Using PBE+D3(BJ) within VASP, we calculated the net spin moment per atom, mean nearest-neighbour distance and layer spacing of 6 sheets that contain tellurium. The results are collected in the table.

| crystal | form | net moment per atom (μB) | mean nearest-neighbour distance (Å) | layer spacing (Å) |
|---|---|---|---|---|
| Fe4Te3Se | 2 layers | 0.98 | 2.4731 | 6.250 |
| VMoTeS3 | 2 layers | 0.05 | 2.4095 | 6.261 |
| FeTe | 4 layers | 1.00 | 2.5544 | 6.331 |
| VTe2 | 3 layers | 0.22 | 2.6763 | 6.468 |
| NbFeTe3 | 2 layers | 0.38 | 2.6569 | 6.858 |
| MnBi2Te4 | parallel, Te over Bi | 0.71 | 2.9681 | 13.830 |

The layer spacing ranges from 6.250 Å for Fe4Te3Se to 13.830 Å for MnBi2Te4. In general, the layer spacing is larger where the mean nearest-neighbour distance is larger, although the relation is not strict. A counterexample is given by Fe4Te3Se and VMoTeS3. With a mean nearest-neighbour distance of 2.4731 Å, Fe4Te3Se exceeds VMoTeS3 (2.4095 Å) in this respect, but its layer spacing, 6.250 Å, is smaller than the 6.261 Å found for VMoTeS3.